**Films with (110) faces: calculated ionisation energy and surface energy**

For 6 films with (110) faces, the ionisation energy and surface energy were calculated with vdW-DF-C09 in SIESTA 5.4.2. The results are given in the following table.

```
crystal       crystal structure    film  ionisation energy (eV)  surface energy (J/m²)
CdTe(110)           zinc blende   9.3 Å                   5.258                    0.4
KH(110)               rock salt   4.0 Å                   3.223                    0.4
GaAgSe2(110)              I-42d   8.4 Å                   5.818                    0.5
InSb(110)           zinc blende  13.8 Å                   4.454                    0.5
GaAs(110)           zinc blende  12.1 Å                   4.877                    0.8
MgZnO2(110)              P4/mmm   6.4 Å                   4.556                    1.2
```

No clear relation between surface energy and ionisation energy is apparent in this table.